### Crystals of space group C222 that contain silicon compared by lattice parameter c and density

For 6 crystals of space group C222 that contain silicon, the following table gives the lattice parameter c and density as calculated with optB86b-vdW in VASP 6.6.1.

```json
[
  {"crystal": "Ti3VSi8", "c (Å)": 4.7462, "density (g/cm³)": 4.2},
  {"crystal": "Ti3TaSi8", "c (Å)": 4.8089, "density (g/cm³)": 5.3},
  {"crystal": "HfMo2Si6", "c (Å)": 6.5381, "density (g/cm³)": 6.9},
  {"crystal": "Ti3NbSi8", "c (Å)": 4.8115, "density (g/cm³)": 4.5},
  {"crystal": "HfW2Si6", "c (Å)": 6.5410, "density (g/cm³)": 9.2},
  {"crystal": "Ti3MoSi8", "c (Å)": 4.7518, "density (g/cm³)": 4.6}
]
```

Of all the crystals in the table, HfW2Si6 has the largest lattice parameter c at 6.5410 Å, while Ti3VSi8 has the smallest lattice parameter c at 4.7462 Å. As a rule of thumb, the density tends to be higher where the lattice parameter c is larger. There are exceptions.

Not all crystals follow this pattern. The lattice parameter c is larger for Ti3NbSi8 (4.8115 Å) than for Ti3TaSi8 (4.8089 Å), whereas the density of Ti3NbSi8 (4.5 g/cm³) is lower than that of Ti3TaSi8 (5.3 g/cm³). The lattice parameter c of HfMo2Si6, 6.5381 Å, is very close to that of HfW2Si6, 6.5410 Å. Their density is not: 6.9 g/cm³ for HfMo2Si6 and 9.2 g/cm³ for HfW2Si6.